The numbers in this table are calculated, not measured: gap between filled and empty levels and maximum atomic spin moment for 10 point defects in crystals that contain oxygen, from DD-r2SCANH runs in VASP 6.6.1. The structures used here were relaxed with r2SCAN first.

\begin{tabular}{lrrrr}
\hline
crystal & crystal structure & defect & gap between filled and empty levels (eV) & max. spin moment of an atom (μB) \\
\hline
Si2N2O & Cmc2\_1 & Rh-doped, cell of 30 atoms & 3.71 & 0.61 \\
In2O3 & R-3c & Fe-doped, cell of 40 atoms & 3.62 & 4.28 \\
CaAl2O4 & P2\_1/m & Sc-doped, cell of 28 atoms & 3.43 & 0.78 \\
Mg2BiAsO6 & Cmcm & 4.17\% P & 3.36 & 0.35 \\
InBiO3 & R3c & Ge-doped, cell of 40 atoms & 2.65 & 0.38 \\
ZrO2 & P4\_2/nmc & 12.5\% Ag & 1.78 & 0.27 \\
BaWO4 & I4\_1/a & Cs-doped, cell of 24 atoms & 1.66 & 0.47 \\
InGaZnO4 & R3m & Hg-doped, cell of 28 atoms & 0.00 & 0.17 \\
MgTiO3 & R3c & In-doped, cell of 40 atoms & 0.00 & 0.18 \\
SiO2 & P4\_2/mnm & Li-doped, cell of 24 atoms & 0.00 & 0.36 \\
\hline
\end{tabular}

Roughly speaking, maximum atomic spin moment follows gap between filled and empty levels: a larger gap between filled and empty levels mostly goes with a larger maximum atomic spin moment. Not every pair follows it. For Mg2BiAsO6 with 4.17% P the gap between filled and empty levels is 3.36 eV and for Cs-doped BaWO4 it is 1.66 eV, but the maximum atomic spin moment of Mg2BiAsO6 with 4.17% P (0.35 μB) is smaller than that of Cs-doped BaWO4 (0.47 μB).